The table below lists the defect formation energy, outward shift of the neighbours and maximum shift of a host atom of 13 point defects in crystals that contain zinc, which we calculate with PET-OMAD-S in UPET 0.3.1.

```
crystal,crystal structure,defect,defect formation energy (eV),mean outward shift of neighbours (Å),max. shift of a host atom (Å)
ZnS,R3m,"S vacancy (site 5 of 5), cell of 29 atoms",2.010,-0.265,0.53
ZnHg4Te5,R3m,"Hg vacancy (site 4 of 4), cell of 29 atoms",1.399,-0.327,0.38
Zn4TeSeS2,P3m1,"Zn-on-Te antisite (site 1 of 2), cell of 48 atoms",2.418,-0.185,0.37
Zn2Cd2SeS3,P3m1,"Cd vacancy (next to 1 S and 3 Se), cell of 31 atoms",2.629,-0.280,0.34
CaZn2P2,C2/m,"P vacancy, +1.5% biaxial strain in the (10-10) plane, cell of 29 atoms",2.649,-0.149,0.34
ZnAu,NiAs type,"Au vacancy, cell of 31 atoms",1.266,-0.159,0.19
HgZnTe2,P6_3mc,"Hg-on-Zn antisite, cell of 32 atoms",0.496,0.134,0.19
Zn2CdSeS2,Imm2,"Cd-on-Zn antisite (next to 4 S), cell of 30 atoms",0.374,0.163,0.17
Zn3Hg2S5,R3m,"Hg-on-Zn antisite (site 2 of 3), cell of 30 atoms",1.230,0.163,0.17
SrZn2Sb2,P-3m1,"Sr vacancy, cell of 29 atoms",3.433,-0.100,0.10
ZnCu2SiSe4,I-4,"Cu-on-Si antisite, cell of 32 atoms",1.414,0.027,0.09
SrZn13,Fm-3c,"Zn vacancy (12-fold site), cell of 27 atoms",0.167,-0.073,0.08
TiZn3,Cu3Au type,"Zn vacancy, cell of 31 atoms",1.436,-0.015,0.04
```

The table shows a general tendency for the outward shift of the neighbours to decrease as the maximum shift of a host atom increases, although not in every case. The Hg-on-Zn antisite in HgZnTe2 and the Sr vacancy in SrZn2Sb2 go against this tendency: the Hg-on-Zn antisite in HgZnTe2 has the larger maximum shift of a host atom (0.19 Å against 0.10 Å), yet its outward shift of the neighbours is larger (0.134 Å against -0.100 Å). The Cd-on-Zn antisite in Zn2CdSeS2 and the Zn vacancy in SrZn13 form a further exception: the Cd-on-Zn antisite in Zn2CdSeS2 has the larger maximum shift of a host atom (0.17 Å against 0.08 Å), yet its outward shift of the neighbours of 0.163 Å is larger than the -0.073 Å of the Zn vacancy in SrZn13.